**Table of effective electron mass, effective hole mass, minimum direct gap and formation energy for crystals of four elements**

For each of 16 crystals of four elements the table gives effective electron mass, effective hole mass, minimum direct gap and formation energy from PBEsol calculations run in VASP.

| crystal | electron mass (mₑ) | hole mass (mₑ) | minimum direct gap (eV) | formation energy (eV/atom) |
|---|---|---|---|---|
| MgZnHgTe3 (Cm) | 0.07 | 0.2 | 0.8 | -0.43 |
| Zn6TeSeS4 (R3) | 0.15 | 0.3 | 1.4 | -0.68 |
| Hf4CoIr3Sb4 (P-43m) | 1.79 | 0.4 | 1.2 | -0.88 |
| Hf4PdPt3Ge4 (P-43m) | 0.84 | 0.4 | 0.9 | -0.94 |
| Cd4Pb4SeS7 (Cm) | 0.70 | 0.5 | 1.6 | -0.46 |
| Ga3In2B3N8 (Pm) | 0.26 | 0.6 | 0.4 | -0.30 |
| Sc2AlInN4 (Pmm2) | 0.54 | 0.6 | 1.4 | -1.23 |
| YSc2Ga3N6 (Pm) | 0.34 | 0.6 | 1.2 | -1.03 |
| Ti4CoIr3Sb4 (P-43m) | 0.64 | 0.6 | 0.9 | -0.78 |
| ZrSnPb2O6 (Cm) | 0.34 | 0.7 | 2.5 | -2.04 |
| YGaInN3 (C2/m) | 0.11 | 0.7 | 0.9 | -0.56 |
| In2Pb3O5F2 (I4/mmm) | 0.48 | 0.8 | 2.1 | -1.55 |
| TiSi4GeN8 (Pm) | 1.40 | 1.1 | 2.2 | -1.07 |
| ScTa2AgO7 (P4/mmm) | 0.53 | 1.2 | 1.6 | -2.34 |
| Cd2AgBiO4 (Pmc2_1) | 0.69 | 1.5 | 1.0 | -0.80 |
| ScAl2Ga5O12 (R3) | 0.31 | 2.2 | 3.5 | -2.44 |

Here the formation energy gives no clear indication of the effective electron mass. Whether each of these crystals can actually be made is not settled by such calculations, and some are purely hypothetical.